The formation energy, density and mean nearest-neighbour distance shown for these 14 crystals of space group C2/m that contain arsenic come from PBEsol calculations run in GPAW 26.7.0. The mean atomic mass is derived from the formula alone.

| crystal | formation energy (eV/atom) | density (g/cm³) | mean nearest-neighbour distance (Å) | mean atomic mass (u) |
|---|---|---|---|---|
| NbAs2 | −0.595 | 7.59 | 2.60 | 81 |
| AlGaSbAs | −0.011 | 6.01 | 2.73 | 73 |
| NbAsP | −0.692 | 6.65 | 2.49 | 66 |
| Hf3As4 | −0.830 | 9.30 | 2.64 | 119 |
| Ta2As3 | −0.392 | 10.51 | 2.57 | 117 |
| Mg3BiAs | −0.390 | 4.86 | 2.74 | 71 |
| TaAs2 | −0.524 | 10.35 | 2.60 | 110 |
| K4AgAuAs2 | −0.434 | 4.41 | 2.94 | 76 |
| LiAsSe2 | −0.549 | 4.85 | 2.49 | 60 |
| Na4NiPdAs4 | −0.382 | 4.35 | 2.63 | 56 |
| Y2Al3As2 | −0.695 | 4.91 | 2.73 | 58 |
| In2WMoAs2 | 0.195 | 10.45 | 2.72 | 110 |
| KSrFe4As4 | −0.424 | 5.97 | 2.48 | 65 |
| CaBAs | 0.248 | 3.39 | 2.26 | 42 |

The formation energy ranges from −0.830 eV/atom for Hf3As4 to 0.248 eV/atom for CaBAs. In this table, the formation energy and the density show no clear relation. A near match in formation energy (−0.392 eV/atom for Ta2As3, −0.390 eV/atom for Mg3BiAs) comes with a clear gap in density (10.51 g/cm³ against 4.86 g/cm³).